Each row is one of 13 point defects in crystals that contain sulfur. The columns give the maximum gap near the Fermi level and change in volume per atom. These were calculated in VASP 6.6.1 with PBE.

```
crystal      crystal structure                                             defect  max. gap near the Fermi level (eV)  change in volume (%)
LaCuSO                  P4/nmm                                           12.5% As                                 1.5                  1.23
LiYS2                     R-3m                                             25% Ti                                 1.2                 −5.09
MgCdTeS                     Cm  25% Al, −0.5% biaxial strain in the (11-20) plane                                 0.9                 −0.92
B2TeS2                  I4_1md                         As-doped, cell of 30 atoms                                 1.1                  1.33
MgZnCdS3                  P3m1                         Ga-doped, cell of 36 atoms                                 1.3                 −0.19
Zn2SeS                  Pmn2_1                                             25% As                                 1.0                  1.79
Mg2Hg2SeS3                P3m1                                           12.5% Al                                 0.7                 −0.76
Al2HgS4                 spinel                                           6.25% Co                                 1.3                 −0.92
Al2Ga2Se3S3                 P1                                           11.1% Cl                                 0.9                  3.41
Zn5SeS4                    R3m                         Al-doped, cell of 30 atoms                                 1.5                  1.76
LiGdSO                  P4/nmm    25% Zn, −0.5% biaxial strain in the (001) plane                                 2.8                  1.75
Zn3Se2S                   P3m1                         Cl-doped, cell of 24 atoms                                 1.2                  2.23
MgSO4                     Cmcm                                           16.7% Cu                                 4.3                  0.60
```

The change in volume per atom is largest for Al2Ga2Se3S3 with 11.1% Cl (3.41 %) and smallest for LiYS2 with 25% Ti (−5.09 %). There is no clear link between the maximum gap near the Fermi level and the change in volume per atom here.